**The Debye temperature and net spin moment per atom of crystals of space group P4/mmm that contain platinum as calculated**

I used VASP with PBEsol to calculate the Debye temperature and net spin moment per atom of 12 crystals of space group P4/mmm that contain platinum. The table collects the results.

```
crystal	elastic Debye temperature (K)	net moment per atom (μB)
FeAuPt2	282.49	0.99
LiFePt2	294.86	0.95
ZnNiPt2	311.86	0.09
FePdPt2	322.03	1.08
MgTiPt2	339.84	0.07
Mn2NiPt	353.83	2.02
FeNiPt2	365.93	1.17
CoNi2Pt3	370.94	0.70
FePt2Mo	405.46	0.82
Fe6CoPt	431.71	2.26
Co2NiPt	445.47	1.16
NbCo2Pt	474.39	0.18
```

There is no clear tendency linking the net spin moment per atom with the Debye temperature among these crystals.